# Results for crystals that contain nickel: density of states near the Fermi level and net spin moment per atom

The density of states near the Fermi level and net spin moment per atom given here for 9 crystals that contain nickel were obtained by calculation, with r2SCAN as the method and VASP as the code. These calculations start from structures relaxed in a preceding step with PBEsol. Unlike the other columns, the mean atomic mass comes from the formula of each crystal rather than from the calculations.

```
crystal	DOS within 0.2 eV of the Fermi level (states/eV per atom)	mean atomic mass (u)	net moment per atom (μB)
Mn2NiCuSb2 (R3m)	0.189	79.3	1.499
MnGaNi2 (I4/mmm)	0.377	60.5	1.100
MnFeNi2 (I-4m2)	0.428	57.0	1.947
MnNi (CsCl type)	0.555	56.8	2.361
MnCoNi3Pt3 (P-4m2)	0.598	109.4	1.170
FeNi2 (P2/m)	0.746	57.7	1.420
Fe2CoNi (Pmmm)	0.795	57.3	1.964
ZnNiAuRh (F-43m)	0.818	106.0	0.243
FeNi3Pt4 (P4mm)	0.904	126.5	0.875
```

Of the crystals in the table, MnNi has the largest net spin moment per atom, at 2.361 μB, and ZnNiAuRh the smallest net spin moment per atom, at 0.243 μB. The two properties tend to move in opposite directions: where the net spin moment per atom is larger, the mean atomic mass is usually lower. The tendency does not hold for Mn2NiCuSb2 and MnGaNi2. Here the crystal with the larger net spin moment per atom is Mn2NiCuSb2 (1.499 μB against 1.100 μB), but the mean atomic mass of Mn2NiCuSb2 (79.3 u) is higher than that of MnGaNi2 (60.5 u).